Crystals that contain selenium compared by minimum direct gap, formation energy and mean nearest-neighbour distance

Here we compare minimum direct gap, formation energy and mean nearest-neighbour distance for 14 crystals that contain selenium. The values come from calculations with r2SCAN+D3(BJ), run in GPAW 26.7.0.

```
crystal,structure,minimum direct gap (eV),formation energy (eV/atom),mean nearest-neighbour distance (Å)
Sb4Te5Se,Cm,0.26,-0.14,2.9485
BiSbSe3,R3m,0.38,-0.35,2.8564
GeSn3Se8,P2/m,0.56,-0.37,2.6454
As2Se3,C2/m,0.83,-0.12,2.4838
W2TeSe2S,P3m1,0.86,-0.55,2.5239
CdSe,P6_3/mmc,0.96,-0.64,2.6411
Ga4TeSe3,Cm,1.16,-0.61,2.4671
Sn2Se3S,Pc,1.18,-0.48,2.6415
HfPtSe3S,P3m1,1.25,-1.08,2.5452
WMoSe2S2,P3m1,1.47,-0.87,2.4464
W2Mo2Se3S5,Cm,1.64,-0.91,2.4293
In2SeS,Cm,1.82,-0.70,2.5882
GeAsSe,Pnna,1.94,-0.21,2.3914
Al2SeS,Cm,2.72,-0.88,2.3586
```

- At the top of the range is Sb4Te5Se, with the largest mean nearest-neighbour distance: 2.9485 Å. At the bottom is Al2SeS, with 2.3586 Å.
- As a rule, a larger mean nearest-neighbour distance goes with a smaller minimum direct gap. Some crystals may not follow it.
- One exception is Sn2Se3S compared with As2Se3. The mean nearest-neighbour distance of Sn2Se3S is larger (2.6415 Å against 2.4838 Å). Its minimum direct gap, 1.18 eV, is still larger than the 0.83 eV of As2Se3.

A caution: some of these crystals exist only on paper. Calculations of this kind do not show which ones can be made.